### Calculated effective electron mass and minimum direct gap of crystals that contain gold

For this exercise, the effective electron mass and minimum direct gap of 10 crystals that contain gold were calculated with r2SCAN, using VASP 6.6.1, and collected in the table below. The structures used here had first been relaxed with a different method, PBEsol. The column for mean atomic mass did not come from the calculations. It was worked out from the formula.

```
crystal      structure  mean atomic mass (u)  electron mass (mₑ)  minimum direct gap (eV)
Au2SeC2SN2          Pm                    70               1.132                     2.57
AgAuRe2O8          I-4                    67               0.899                     1.38
Cs4Au6S5          P31m                   125               0.668                     2.61
KNa4AuSb2         R-3m                    71               0.533                     1.22
In2Au2S3O3          C2                    77               0.513                     1.23
Li2AuAsO4        P-42m                    44               0.378                     0.75
In2AuCl3         P-3m1                    89               0.317                     1.53
Zn3AuSbO6         R-3c                    56               0.301                     0.37
AlAuTeS     I2_12_12_1                    96               0.132                     0.70
YAuTe2            P3m1                   135               0.057                     0.36
```

As a rule, though not without exceptions, the crystals with the larger effective electron mass were also those with the larger minimum direct gap. Comparing KNa4AuSb2 with In2AuCl3 gave a counterexample. The effective electron mass of KNa4AuSb2, 0.533 mₑ, was larger than that of In2AuCl3, 0.317 mₑ, whereas its minimum direct gap, 1.22 eV, was smaller than the 1.53 eV found for In2AuCl3.

The calculations said nothing about whether every one of these crystals can be synthesised. Some are known only as predictions.